This table holds calculated formation energy, band gap and bulk modulus for 6 crystals of three elements. The method was r2SCAN, run in VASP 6.6.1.

| crystal | structure | formation energy (eV/atom) | band gap (eV) | bulk modulus (GPa) |
|---|---|---|---|---|
| Y2CdSe4 | spinel | −1.795 | 1.1 | 58.2 |
| NiPt3Si8 | Pm-3m | −0.387 | 0.0 | 159.8 |
| ScMn3S4 | Pm-3m | −1.330 | 0.0 | 90.3 |
| PdPt3S4 | Fmmm | −0.529 | 0.4 | 135.1 |
| LaAgO2 | R-3m | −2.428 | 3.3 | 99.6 |
| Ca4As2O | I4/mmm | −1.958 | 1.6 | 62.4 |

Crystals with a higher formation energy tend to have a smaller band gap. The rule is not strict. PdPt3S4 and ScMn3S4 break the pattern. With −0.529 eV/atom against −1.330 eV/atom, PdPt3S4 has the higher formation energy. Its band gap of 0.4 eV is larger than the 0.0 eV of ScMn3S4.